This table reports the formation energy, maximum atomic spin moment and mean nearest-neighbour distance of 7 crystals that contain iron, calculated with PBEsol using GPAW.

```
crystal             formation energy (eV/atom)  max. spin moment of an atom (μB)  mean nearest-neighbour distance (Å)
KFeTe2 (C2/c)                          -0.4190                              2.64                               2.7478
YFe2 (P6_3/mmc)                        -0.0732                              1.69                               2.6544
FeRu3 (Cu3Au type)                      0.1299                              1.33                               2.6181
CaZrFe4 (F-43m)                         0.0112                              1.64                               2.6134
Fe2SbTe (P-6m2)                        -0.0369                              1.21                               2.5348
MnFe2Ge (Heusler)                      -0.1620                              2.47                               2.4402
MnFeO3 (R3c)                           -1.3750                              3.69                               1.9217
```

Crystals with a higher formation energy tend to have a smaller maximum atomic spin moment. This does not hold for FeRu3 compared with Fe2SbTe. With a higher formation energy, 0.1299 eV/atom versus -0.0369 eV/atom, FeRu3 nonetheless has a larger maximum atomic spin moment, 1.33 μB versus 1.21 μB. Among these crystals, FeRu3 has the highest formation energy, 0.1299 eV/atom, and MnFeO3 the lowest formation energy, -1.3750 eV/atom.